Calculated maximum atomic spin moment, Fermi velocity and degree of spin polarisation near the Fermi level for crystals of three elements

The table below covers 8 crystals of three elements. The maximum atomic spin moment, Fermi velocity and degree of spin polarisation near the Fermi level in it were calculated with PBEsol, using Quantum ESPRESSO. The mean atomic mass column is just worked out from the formula of each crystal.

```
crystal                max. spin moment of an atom (μB)  mean Fermi velocity (×10⁵ m/s)  degree of spin polarisation (%)  mean atomic mass (u)
MnFeCo2 (P4mm)                                      1.2                           2.579                             9.50                  57.2
NiReBi (half-Heusler)                               1.6                           2.458                            49.04                 151.3
ZrCrN2 (P-3m1)                                      2.0                           3.191                            49.10                  42.8
Al2CoCu (R3m)                                       1.1                           3.263                            49.77                  44.1
AlCoNi (I4mm)                                       0.7                           1.907                            58.85                  48.2
FeCoNi2 (P4mm)                                      2.6                           2.925                            63.32                  58.0
FeRh2Sn (Heusler)                                   3.1                           1.864                            68.27                  95.1
CrAlRu2 (Heusler)                                   1.2                           1.864                            84.71                  70.3
```

A crystal with a higher mean atomic mass here usually has a lower Fermi velocity, though it isn't a strict rule. Not every crystal fits, though. NiReBi has a mean atomic mass of 151.3 u against 70.3 u for CrAlRu2, but its Fermi velocity, at 2.458 ×10⁵ m/s, is higher than the 1.864 ×10⁵ m/s of CrAlRu2. Going by the trend, FeCoNi2 has the higher mean atomic mass, 58.0 u against 48.2 u for AlCoNi, so one would expect the usual ordering in Fermi velocity. It does not hold here either, since 2.925 ×10⁵ m/s for FeCoNi2 is higher than 1.907 ×10⁵ m/s for AlCoNi.